Density, Poisson's ratio and Young's modulus of crystals of space group P1 that contain carbon from calculation

Using MACE-MPA-0 in MACE 0.3.16, we calculated the density, Poisson's ratio and Young's modulus of 12 crystals of space group P1 that contain carbon, which the table below summarizes.

```
crystal      density (g/cm³)  Poisson's ratio  Young's modulus (GPa)
Si3CO8                   2.1           0.2428                   71.5
Ta4Nb2CN2               12.7           0.3309                  283.5
Ta5NbCN2                13.9           0.3318                  289.4
SiGe3C2S2O2              3.5           0.2107                   75.6
Si3GeC2S2O2              2.8           0.1846                   83.9
Si22SnC                  2.6           0.2545                  110.8
Ta5NbC2N                13.8           0.3307                  281.5
Si14Ge4SnC               3.3           0.2653                   97.5
Ta4Nb2C2N               12.6           0.3343                  269.9
AlGa7C2O8                4.4           0.2795                  106.8
Al5Ga3C2O8               3.5           0.2842                  139.3
Si6GeSnC4                4.0           0.3107                  147.7
```

Of the crystals in the table, Ta4Nb2C2N has the highest Poisson's ratio (0.3343) and Si3GeC2S2O2 the lowest Poisson's ratio (0.1846). Where the Young's modulus is higher, the Poisson's ratio is usually higher too. The trend does not hold for Ta4Nb2CN2 and Ta4Nb2C2N. Although the Young's modulus of Ta4Nb2CN2 is higher (283.5 GPa compared with 269.9 GPa), its Poisson's ratio is lower, at 0.3309 against 0.3343. Averaged over the 4 crystals that contain niobium, the Poisson's ratio is 0.3319, against 0.2540 for the other crystals.